Crystals of space group P-3m1: formation energy, mean nearest-neighbour distance and minimum optical phonon frequency

Here we give calculated formation energy, mean nearest-neighbour distance and minimum optical phonon frequency for 7 crystals of space group P-3m1. All values come from PET-OMat-S runs in UPET 0.3.1.

| crystal | formation energy (eV/atom) | mean nearest-neighbour distance (Å) | min. optical phonon at Γ (cm⁻¹) |
|---|---|---|---|
| NbCrRu4N6 | 0.2016 | 2.0957 | -206.74 |
| Co3B | 0.0416 | 2.1268 | 132.35 |
| Fe2TeSe | 0.0267 | 2.5404 | 55.80 |
| NiPd5 | 0.0127 | 2.6758 | 45.30 |
| MnFeSe2 | -0.2412 | 2.4961 | 130.14 |
| ZrRu2N3 | -0.2612 | 2.1400 | -128.97 |
| NaLiAu2Te2 | -0.5007 | 2.9149 | -70.28 |

Of all entries, NbCrRu4N6 has the highest formation energy, at 0.2016 eV/atom, and NaLiAu2Te2 the lowest, at -0.5007 eV/atom. On the whole, entries whose mean nearest-neighbour distance is larger show a lower formation energy.

Despite a mean nearest-neighbour distance of 2.5404 Å, larger than the 2.1400 Å of ZrRu2N3, Fe2TeSe has a formation energy of 0.0267 eV/atom, which is higher than the -0.2612 eV/atom of ZrRu2N3. For Co3B and ZrRu2N3, the mean nearest-neighbour distance barely differs (2.1268 Å, 2.1400 Å), while the formation energy does (0.0416 eV/atom, -0.2612 eV/atom). Negative entries in the phonon table stand for imaginary frequencies, so the structure is not stable in this form.